Calculations with PBEsol in CP2K 2026.2 give the electron affinity, minimum direct gap and ionisation energy of the 20 films with (010) faces collected in the table. The calculations use structures that had previously been relaxed with r2SCAN.

| crystal | crystal structure | film | electron affinity (eV) | minimum direct gap (eV) | ionisation energy (eV) |
|---|---|---|---|---|---|
| ScTaO4(010) | P-1 | 10.2 Å | 0.962 | 2.8 | 3.722 |
| RbK2Cl3(010) | Immm | 9.5 Å | 1.275 | 4.9 | 6.131 |
| KClO3(010) | P2_1/m | 5.6 Å | 1.328 | 5.6 | 6.879 |
| Li5AlO4(010) | Pmmn | 9.6 Å | 1.657 | 3.3 | 4.912 |
| KSeCN(010) | Pbcm | 10.0 Å | 1.912 | 3.6 | 5.477 |
| Sr3P4(010) | Fdd2 | 12.9 Å | 2.404 | 0.9 | 3.312 |
| YCN(010) | C2/m | 9.3 Å | 2.571 | 0.4 | 2.913 |
| YScN2(010) | C2/m | 9.9 Å | 2.608 | 0.7 | 3.202 |
| Na3In2CoO6(010) | C2/m | 4.7 Å | 3.244 | 0.4 | 3.535 |
| LiHC2O2(010) | P-1 | 9.4 Å | 3.298 | 3.0 | 6.275 |
| MgHf2O5(010) | Cmcm | 10.3 Å | 3.570 | 3.5 | 7.061 |
| YNbO4(010) | C2/c | 16.4 Å | 3.811 | 3.4 | 7.182 |
| Al3SbPN(010) | Cm | 7.3 Å | 3.952 | 1.1 | 5.003 |
| TaNbO5(010) | P2_1/m | 3.8 Å | 4.140 | 2.8 | 6.822 |
| Ge2Sb2Te5(010) | Cm | 12.0 Å | 4.154 | 0.6 | 4.664 |
| Ga4CdBi4S(010) | R3m | 6.6 Å | 4.240 | 0.4 | 4.390 |
| MgZn2O3(010) | Imm2 | 9.7 Å | 4.595 | 1.7 | 6.258 |
| HgP4(010) | P2_1/c | 10.4 Å | 4.615 | 0.4 | 5.044 |
| TaVO5(010) | P2_1/m | 5.6 Å | 4.931 | 2.2 | 6.963 |
| NbVO5(010) | Cm | 9.2 Å | 5.199 | 1.8 | 6.870 |

No crystal in the table exceeds YNbO4(010) in ionisation energy, which reaches 7.182 eV there, and none falls below YCN(010), at 2.913 eV. By and large, minimum direct gap and ionisation energy rise together in this table, with a larger minimum direct gap usually meaning a higher ionisation energy. The tendency has exceptions. One is KSeCN(010), which has a larger minimum direct gap than TaVO5(010) (3.6 eV against 2.2 eV) but an ionisation energy of 5.477 eV, lower than the 6.963 eV of TaVO5(010). Among the crystals listed, 3 contain niobium. Their ionisation energy averages 6.958 eV, compared with 5.044 eV for the others.